### Effective hole mass, volume per atom, density and effective electron mass for a set of crystals that contain yttrium

We report here the effective hole mass, volume per atom, density and effective electron mass of 16 crystals that contain yttrium. Each value comes from an r2SCAN+rVV10 calculation run in the unnamed code.

\begin{tabular}{lrrrr}
\hline
crystal & hole mass (mₑ) & volume per atom (Å³) & density (g/cm³) & electron mass (mₑ) \\
\hline
LaYTa2S8 (Cm) & 2.22 & 23.16 & 5.06 & 0.366 \\
YTaO4 (P2\_1) & 1.93 & 11.72 & 7.88 & 1.362 \\
LaYGeI2 (P2/m) & 0.67 & 34.97 & 5.26 & 0.352 \\
YGaP2 (P3m1) & 1.32 & 25.46 & 3.60 & 0.124 \\
YSc4GaN6 (Cmmm) & 0.36 & 11.66 & 5.02 & 0.290 \\
Y7ScIn4N12 (I4/mmm) & 0.36 & 13.70 & 6.54 & 0.127 \\
Y3GaInN5 (R3m) & 0.68 & 13.05 & 6.63 & 0.459 \\
YNbO4 (P2\_1) & 1.74 & 11.84 & 5.75 & 1.536 \\
YNiSb (half-Heusler) & 0.23 & 20.90 & 7.13 & 0.760 \\
YAlBN3 (P3m1) & 0.92 & 11.18 & 4.18 & 0.264 \\
YTaPb2O6 (Amm2) & 0.68 & 15.35 & 8.44 & 0.419 \\
YAl2N3 (P-3m1) & 0.44 & 10.29 & 4.97 & 0.385 \\
Y3BiSe2O4 (Amm2) & 0.68 & 17.58 & 6.59 & 0.911 \\
YSc3AlN5 (R3m) & 0.41 & 11.33 & 4.70 & 0.277 \\
LuYNi2Sb2 (P-4m2) & 0.22 & 20.38 & 8.49 & 0.715 \\
Y5Sc3In4N12 (I-4m2) & 0.37 & 13.15 & 6.35 & 0.294 \\
\hline
\end{tabular}

Among these crystals, LuYNi2Sb2 has the highest density (8.49 g/cm³), while YGaP2 has the lowest (3.60 g/cm³). When the crystals are compared pairwise, the one with the larger effective electron mass mostly has the higher density too. An exception is found in YNbO4 and YTaPb2O6. The effective electron mass is 1.536 mₑ for YNbO4 and 0.419 mₑ for YTaPb2O6, so YNbO4 has the larger effective electron mass, while its density, 5.75 g/cm³, is lower than that of YTaPb2O6, 8.44 g/cm³. The same kind of deviation is seen between YAl2N3 and Y7ScIn4N12. The effective electron mass of YAl2N3 is larger than that of Y7ScIn4N12 (0.385 mₑ and 0.127 mₑ), and yet the density of YAl2N3 is lower, at 4.97 g/cm³ against 6.54 g/cm³. Averaged over the 3 crystals that contain aluminium, the density is 4.62 g/cm³. For the remaining crystals the average is 6.36 g/cm³.